Table of formation energy, mean nearest-neighbour distance, heat capacity at 300 K and Poisson's ratio for crystals that contain selenium

For this table I ran VASP with PBEsol on 10 crystals that contain selenium and took their formation energy, mean nearest-neighbour distance, heat capacity at 300 K and Poisson's ratio from the output.

| crystal | structure | formation energy (eV/atom) | mean nearest-neighbour distance (Å) | isobaric heat capacity at 300 K (J/(K·mol of atoms)) | Poisson's ratio |
|---|---|---|---|---|---|
| ZnSe | wurtzite | -0.6616 | 2.4409 | 24 | 0.3123 |
| MgCd2Te2Se | P3m1 | -0.6019 | 2.7123 | 24 | 0.3495 |
| MgGeSe3 | R-3 | -0.5158 | 2.5657 | 24 | 0.3444 |
| Na8SeS3 | Pm-3m | -1.0567 | 2.8316 | 24 | 0.2457 |
| Ca3PbSe4 | Pm-3m | -1.6615 | 2.9719 | 25 | 0.2513 |
| TeSe5 | C2 | -0.0044 | 2.4873 | 25 | 0.2432 |
| PdBiSe | P2_13 | -0.3959 | 2.6414 | 25 | 0.3531 |
| La3YSe4 | Pm-3m | -1.9602 | 2.9739 | 25 | 0.3127 |
| TlBiTeSe | C2/m | -0.3430 | 3.0556 | 25 | 0.2653 |
| CdPb2Se3 | P-3m1 | -0.5095 | 2.9395 | 25 | 0.3229 |

Of all the crystals here, PdBiSe has the highest Poisson's ratio, 0.3531, and TeSe5 the lowest Poisson's ratio, 0.2432. There is no pattern I can make out linking Poisson's ratio to heat capacity at 300 K for these crystals.